Calculated maximum zone-centre phonon frequency without LO shift, shear modulus, volume per atom and bulk modulus of crystals of space group R3

Using SevenNet 0.13.0 and SevenNet-l3i5, we obtained the maximum zone-centre phonon frequency without LO shift, shear modulus, volume per atom and bulk modulus of 10 crystals of space group R3, listed in the table that follows.

```
crystal    max. phonon at Γ, no LO shift (cm⁻¹)  shear modulus (GPa)  volume per atom (Å³)  bulk modulus (GPa)
Mg2SiGeO6                                721.20               101.30                   9.5               174.8
VCo3Si4                                  424.01                71.83                  11.7               195.1
Sc2GaInS6                                328.98                23.10                  21.2                71.2
Ti3GaO6                                  528.97                45.19                  10.6               187.5
Al2RuBiO6                                644.62                73.28                  10.7               163.4
ScTiBi2O6                                556.58                30.98                  13.4                54.0
In2GeSnO6                                578.39                43.50                  13.3               124.6
Mg2HfGeO6                                661.35                77.25                  10.9               146.8
BaHfFe2O6                                643.86                47.03                  12.9               108.8
Ga2InBiO6                                592.73                52.57                  12.3               148.0
```

Of all the entries, Mg2SiGeO6 reaches the highest maximum zone-centre phonon frequency without LO shift (721.20 cm⁻¹), while Sc2GaInS6 has the lowest maximum zone-centre phonon frequency without LO shift (328.98 cm⁻¹). On the whole, the shear modulus rises with the maximum zone-centre phonon frequency without LO shift.

One exception is given by In2GeSnO6 and VCo3Si4: the maximum zone-centre phonon frequency without LO shift is higher for In2GeSnO6 (578.39 cm⁻¹) than for VCo3Si4 (424.01 cm⁻¹), while the shear modulus is lower for In2GeSnO6 (43.50 GPa) than for VCo3Si4 (71.83 GPa). Splitting the table, we find a mean maximum zone-centre phonon frequency without LO shift of 653.65 cm⁻¹ for the 3 crystals that contain germanium and of 531.39 cm⁻¹ for all others.